The table below lists the net spin moment per atom, formation energy and volume per atom of 11 crystals that contain vanadium, as they were calculated with r2SCAN in the unnamed code.

| crystal | net moment per atom (μB) | formation energy (eV/atom) | volume per atom (Å³) |
|---|---|---|---|
| Mg3VO4 (Pm-3m) | 0.00 | −2.7647 | 9.502 |
| ZrHfNbVO8 (I-4) | 0.17 | −3.2454 | 10.793 |
| NbVO4 (P2_1) | 0.33 | −2.8066 | 11.044 |
| Hf3VN4 (Pmmm) | 0.27 | −1.7463 | 11.178 |
| V2AlFe3 (P4/mmm) | 0.17 | −0.1351 | 11.632 |
| Ba2SrV3O9 (P-3m1) | 0.20 | −2.9787 | 11.908 |
| V3Al (Pm-3n) | 0.45 | −0.1623 | 13.671 |
| NaVS2 (P-3m1) | 0.50 | −1.3286 | 18.252 |
| HfVS4 (P2_1/m) | 0.17 | −1.2826 | 18.352 |
| CsVBr3 (P6_3/mmc) | 0.60 | −1.7542 | 32.673 |
| Cs2V2I3Br3 (P-6m2) | 0.60 | −1.5635 | 37.380 |

Crystals with a larger volume per atom tended to have a larger net spin moment per atom as well. One exception was HfVS4: its volume per atom was larger than that of NbVO4 (18.352 Å³ against 11.044 Å³), yet its net spin moment per atom, 0.17 μB, was smaller than the 0.33 μB of NbVO4. Not all of these crystals were necessarily possible to make. The calculations did not decide this, and some existed only on paper.